We used UPET with PET-OMat-S to calculate the elastic constant C12, lattice parameter a and elastic constant C11 of 14 crystals with the rock-salt structure, and the table summarizes what came out.

<table>
<tr><th>crystal</th><th>C12 (GPa)</th><th>a (Å)</th><th>C11 (GPa)</th></tr>
<tr><td>LaSb</td><td>14.1</td><td>6.549</td><td>120.34</td></tr>
<tr><td>SmO</td><td>67.2</td><td>4.959</td><td>302.34</td></tr>
<tr><td>HfC</td><td>103.6</td><td>4.644</td><td>490.83</td></tr>
<tr><td>AlTe</td><td>31.9</td><td>5.858</td><td>93.73</td></tr>
<tr><td>VCl</td><td>39.7</td><td>5.277</td><td>93.50</td></tr>
<tr><td>ZrO</td><td>82.0</td><td>4.604</td><td>420.19</td></tr>
<tr><td>GeTe</td><td>-5.9</td><td>6.001</td><td>119.08</td></tr>
<tr><td>LuSe</td><td>32.2</td><td>5.637</td><td>201.04</td></tr>
<tr><td>CrC</td><td>134.3</td><td>4.069</td><td>587.88</td></tr>
<tr><td>CdTe</td><td>23.3</td><td>6.135</td><td>78.91</td></tr>
<tr><td>ScTe</td><td>23.3</td><td>5.897</td><td>146.18</td></tr>
<tr><td>CoH</td><td>124.0</td><td>3.697</td><td>365.52</td></tr>
<tr><td>CsF</td><td>12.1</td><td>6.118</td><td>39.19</td></tr>
<tr><td>AlAs</td><td>35.8</td><td>5.309</td><td>148.09</td></tr>
</table>

As a rule, though not in every case, the crystals with a higher elastic constant C11 are also those with a higher elastic constant C12. A counterexample is ScTe, whose elastic constant C11 (146.18 GPa) is higher than that of VCl (93.50 GPa) but whose elastic constant C12 (23.3 GPa) is lower than the value for VCl (39.7 GPa). The comparison of GeTe and CdTe does not fit the tendency either, since GeTe has the higher elastic constant C11, 119.08 GPa against 78.91 GPa, while its elastic constant C12 is lower, -5.9 GPa against 23.3 GPa for CdTe. For the 4 crystals that contain tellurium, the mean elastic constant C11 comes to 109.47 GPa, and for the rest it comes to 276.89 GPa.